# Calculated density, lattice parameter b and mean nearest-neighbour distance for crystals of space group P2/m that contain nitrogen

Here are 11 crystals of space group P2/m that contain nitrogen with their density, lattice parameter b and mean nearest-neighbour distance. The values come from PET-MAD-S 1.6 calculations run in UPET 0.3.1.

| crystal | density (g/cm³) | b (Å) | mean nearest-neighbour distance (Å) |
|---|---|---|---|
| ZrHfMo2N4 | 9.71 | 3.003 | 2.22 |
| Ga5InN6 | 7.63 | 3.033 | 2.11 |
| ScAl2InN4 | 5.58 | 3.048 | 2.11 |
| Y2ScBN4 | 4.94 | 3.057 | 2.10 |
| Li4ScNbN4 | 3.88 | 3.190 | 2.04 |
| YSc4GaN6 | 5.04 | 3.194 | 2.22 |
| Sc5InN6 | 5.09 | 3.197 | 2.24 |
| Zr2HfN3 | 9.30 | 3.237 | 2.27 |
| Y6ScAlN8 | 5.51 | 3.364 | 2.35 |
| Y6ScGaN8 | 5.78 | 3.375 | 2.36 |
| Y6ScInN8 | 5.96 | 3.418 | 2.39 |

Y6ScInN8 has the largest lattice parameter b in the table (3.418 Å), and ZrHfMo2N4 has the smallest lattice parameter b (3.003 Å). Going up in lattice parameter b, the mean nearest-neighbour distance mostly goes up as well: a larger lattice parameter b tends to come with a larger mean nearest-neighbour distance. Li4ScNbN4 and ZrHfMo2N4 go against it. The lattice parameter b of Li4ScNbN4 is larger than that of ZrHfMo2N4 (3.190 Å and 3.003 Å), but the mean nearest-neighbour distance of Li4ScNbN4 is smaller: 2.04 Å compared with 2.22 Å. The 5 crystals that contain yttrium have a mean lattice parameter b of 3.282 Å. The rest come to 3.118 Å. The series Y6ScAlN8 3.364 Å, Y6ScGaN8 3.375 Å, Y6ScInN8 3.418 Å swaps one element for the next one down its group, and each swap raises the lattice parameter b.